**Crystals of space group P2/m: volume per atom, minimum optical phonon frequency, Young's modulus and bulk modulus**

The following table contains the volume per atom, minimum optical phonon frequency, Young's modulus and bulk modulus of 10 crystals of space group P2/m. None of the values are measured. They were obtained from calculations with EAM in LAMMPS.

```
crystal   volume per atom (Å³)  min. optical phonon at Γ (cm⁻¹)  Young's modulus (GPa)  bulk modulus (GPa)
FeCoNiPd                12.250                            85.74                  140.2               156.1
Fe3CoPd8                13.781                            65.03                  161.3               195.1
CoNi2Pt3                12.702                            55.60                  163.8               220.3
Co2Cu                   11.341                           106.45                  165.0               161.3
Fe3CoNi8                11.116                            81.48                  179.2               159.5
Fe3CoPt8                13.575                            56.14                  201.5               258.4
AgMo5                   16.130                            84.97                  256.1               205.7
TaWMo2                  16.225                           107.93                  301.1               260.9
TaW2Mo                  16.279                           106.27                  319.1               265.1
WMo3                    15.751                           144.50                  344.9               288.6
```

Of all the entries, Fe3CoNi8 shows the smallest volume per atom and TaW2Mo the largest, with values of 11.116 Å³ and 16.279 Å³ respectively. A larger volume per atom usually goes together with a higher bulk modulus in this table. Not every pair follows this rule. With 13.781 Å³ against 12.702 Å³, Fe3CoPd8 has a larger volume per atom than CoNi2Pt3, but its bulk modulus is lower: 195.1 GPa compared with 220.3 GPa.